Worked example: Fermi velocity and lattice parameter c of crystals of space group R3m that contain tellurium

The table below lists the calculated Fermi velocity and lattice parameter c of 11 crystals of space group R3m that contain tellurium, obtained with PBEsol in VASP 6.6.1.

| crystal | mean Fermi velocity (×10⁵ m/s) | c (Å) |
|---|---|---|
| CdNiTeSe | 3.760 | 21.4792 |
| CuBiTe2 | 4.196 | 23.1891 |
| YSbTeSe | 4.382 | 19.4214 |
| AsTe3 | 8.050 | 23.8148 |
| YAsTeSe | 3.885 | 19.5580 |
| CuGeTeS | 6.998 | 18.6221 |
| AgTe3 | 6.452 | 22.3783 |
| GaCuTe2 | 4.294 | 20.6615 |
| CrCdTeSe | 3.068 | 20.5676 |
| AlAuTe2 | 3.864 | 20.9945 |
| YBiTeSe | 4.536 | 19.4655 |

The Fermi velocity ranges from 3.068 ×10⁵ m/s for CrCdTeSe up to 8.050 ×10⁵ m/s for AsTe3. For this set, knowing Fermi velocity tells us little about lattice parameter c.